Below, 12 point defects in crystals that contain titanium are compared by their density of states near the Fermi level, distance to the site's neighbours and change in volume per atom, each calculated with r2SCAN+D3(BJ) as implemented in the unnamed plane-wave code.

```
crystal       crystal structure                                             defect  DOS within 0.4 eV of the Fermi level (states/eV per atom)  mean distance to neighbours (Å)  change in volume (%)
HfTi4N5                    R-3m                          O-doped, cell of 40 atoms                                                       0.38                           2.2406                 0.113
Ti2GaC                 P6_3/mmc                                           12.5% Si                                                       0.39                           2.3029                 3.383
TiMo3Te2Se6                Imm2                          P-doped, cell of 24 atoms                                                       0.45                           2.3611                −0.137
Ba3TiTa2O9                P-3m1                         Cl-doped, cell of 45 atoms                                                       0.26                           2.3963                 2.680
TiSiGe                     Fdd2                                           12.5% Zr                                                       0.33                           2.7812                 2.234
TiNbSe                   P4/nmm                         Te-doped, cell of 24 atoms                                                       0.60                           2.8032                 2.281
Ti3In                  P6_3/mmc                         Ga-doped, cell of 24 atoms                                                       1.07                           2.8541                −1.612
Ti3Ta3Cu2Ru4              P-3m1                                           8.33% Sc                                                       0.49                           2.8878                 0.505
TiTe2                 CdI2 type                         In-doped, cell of 27 atoms                                                       0.44                           2.9196                 2.785
TiSe2                 CdI2 type                         Bi-doped, cell of 27 atoms                                                       0.37                           2.9367                 1.005
ZrTiSe4                    P2/m                         Bi-doped, cell of 24 atoms                                                       0.33                           2.9491                 0.565
Ti                         Cmmm  4.17% Hf, +3% biaxial strain in the (10-10) plane                                                       1.01                           3.0317                 0.672
```

Of all entries, Ti with 4.17% Hf shows the largest distance to the site's neighbours, 3.0317 Å, and O-doped HfTi4N5 the smallest, 2.2406 Å. No obvious connection between the distance to the site's neighbours and the density of states near the Fermi level emerges from these values.